The following table holds calculated values. It gives the net spin moments per atom for 11 crystals that contain hafnium. The calculations used PBE in CP2K 2026.2. The geometries come from an earlier relaxation with PBEsol, a separate method. The mean atomic mass is fixed by the composition. It was not calculated.

```
crystal	structure	mean atomic mass (u)	net moment per atom (μB)
HfVSe4	P2_1/c	90.89	0.177
HfVO4	P4/mmm	48.90	0.167
BaHfFe2O6	R3	52.35	0.000
HfTi2N3	R32	52.71	0.179
Hf5CrN6	P4/mmm	85.71	0.225
HfV7N8	P2/m	40.45	0.001
ZrHfVGeO8	I-4	43.44	0.083
HfTiN2	P-6m2	63.59	0.195
Sr3ZrHfRuO9	P3m1	51.84	0.133
HfTiNb2O8	I-42m	45.01	0.167
HfTiV2O8	C222	38.02	0.166
```

In most cases, the crystal with the larger net spin moment per atom also has the higher mean atomic mass. HfTiV2O8 and BaHfFe2O6 form an exception. HfTiV2O8 has the larger net spin moment per atom of the two, with 0.166 μB against 0.000 μB. Its mean atomic mass, however, is lower, with 38.02 u against 52.35 u. Compare HfVSe4 with HfTi2N3. Their net spin moment per atom is close, at 0.177 μB and 0.179 μB. Their mean atomic mass is clearly different, at 90.89 u and 52.71 u.